Let's look at 13 films with (110) faces. We use VASP 6.6.1 with PBEsol to calculate their work function and density of states near the Fermi level, and the table sums them up.

```
crystal         crystal structure                     film  work function (eV)  DOS within 0.2 eV of the Fermi level (states/eV per atom)
AlIr(110)               CsCl type                   12.7 Å               5.086                                                       0.28
CoSi2(110)               fluorite                    5.6 Å               4.950                                                       0.48
NiIrRu2(110)                    –   8 Å, Ni at the surface               4.942                                                       1.44
Fe3Co5Ag2(110)                  –  10 Å, Ag at the surface               4.857                                                       0.81
TaMo(110)               CsCl type                   13.6 Å               4.698                                                       0.79
AlCu(110)                  P4/mmm                   14.0 Å               4.521                                                       0.34
NiMo(110)                  P4/mmm                    7.4 Å               4.400                                                       1.06
Mn2GaCo(110)                F-43m                    4.0 Å               4.305                                                       0.66
LiMgSn(110)          half-Heusler                   11.2 Å               4.117                                                       0.42
YSb(110)                rock salt                   10.8 Å               4.066                                                       0.34
ZrC(110)                        –   8 Å, Zr at the surface               3.555                                                       0.47
LuSe(110)               rock salt                    9.8 Å               3.400                                                       0.70
ZrN(110)                rock salt                   14.5 Å               2.858                                                       0.35
```

If we scan the density of states near the Fermi level column, NiIrRu2(110) comes out on top and AlIr(110) ends up at the bottom. Knowing the density of states near the Fermi level of a crystal here tells us little about its work function.